### Defect formation energy and maximum gap near the Fermi level for a set of sulfur vacancies in crystals that contain sulfur

GPAW 26.7.0 calculations with PBEsol gave the defect formation energy and maximum gap near the Fermi level of the 12 sulfur vacancies in crystals that contain sulfur in the table.

```
crystal     crystal structure                                               defect  defect formation energy (eV)  max. gap near the Fermi level (eV)
Cs4Au6S5                 P31m            S vacancy (3-fold site), cell of 29 atoms                         1.505                                2.05
TlBiS2                   R-3m                          S vacancy, cell of 27 atoms                         1.759                                0.55
CdZnS2                    R3m  S vacancy (next to 3 Cd and 1 Zn), cell of 27 atoms                         2.033                                1.89
Ga2SeS2                I4_1md                          S vacancy, cell of 39 atoms                         2.099                                1.89
Ge2SeS                      –                   S vacancy, sheet, cell of 35 atoms                         2.155                                0.57
ZnIn2S4                spinel                          S vacancy, cell of 27 atoms                         2.668                                0.59
Ga8Se5S3                    –     S vacancy (site 1 of 3), sheet, cell of 31 atoms                         2.866                                0.71
Cd2SeS                  P-4m2                          S vacancy, cell of 31 atoms                         2.869                                1.44
Zn3Cd3SeS5               P3m1            S vacancy (site 3 of 5), cell of 35 atoms                         3.232                                1.18
ZnS                  P4_2/mnm                          S vacancy, cell of 31 atoms                         3.490                                2.27
MgZnCd2S4                P3m1  S vacancy (next to 1 Cd and 3 Mg), cell of 31 atoms                         3.561                                1.66
Zn3HgS4                  P3m1            S vacancy (site 6 of 8), cell of 47 atoms                         3.752                                0.88
```

The largest maximum gap near the Fermi level belongs to the S vacancy in ZnS, at 2.27 eV, and the smallest maximum gap near the Fermi level to the S vacancy in TlBiS2, at 0.55 eV. No pattern connecting defect formation energy and maximum gap near the Fermi level emerges from this table. Although the S vacancy in Ga8Se5S3 and the S vacancy in Cd2SeS almost match in defect formation energy, at 2.866 eV and 2.869 eV, their maximum gaps near the Fermi level differ clearly, at 0.71 eV and 1.44 eV.

The defects are neutral, and their energies are for atoms exchanged with the pure elements.